Mean nearest-neighbour distance, formation energy and band gap for a set of crystals of space group R-3c

The mean nearest-neighbour distance, formation energy and band gap of 7 crystals of space group R-3c are listed below. They were computed with VASP, using PBE.

```
crystal	mean nearest-neighbour distance (Å)	formation energy (eV/atom)	band gap (eV)
LaLuO3	2.225	-3.5437	4.40
LuScSe3	2.608	-1.4899	1.04
CuIrO3	1.918	-0.5777	0.00
LuAl7Au3	2.647	-0.4961	0.00
NbAl5	2.754	-0.2469	0.00
TaAl5	2.755	-0.1966	0.00
VAl5	2.709	-0.1759	0.00
```

The formation energy and the mean nearest-neighbour distance tend to rise together. Where the formation energy is higher, the mean nearest-neighbour distance is mostly larger too. Compare CuIrO3 with LaLuO3. The formation energy is higher for CuIrO3 (−0.5777 eV/atom) than for LaLuO3 (−3.5437 eV/atom). Still, the mean nearest-neighbour distance of CuIrO3 is smaller, at 1.918 Å against 2.225 Å. At the top of the range in mean nearest-neighbour distance stands TaAl5, with 2.755 Å. At the bottom stands CuIrO3, with 1.918 Å.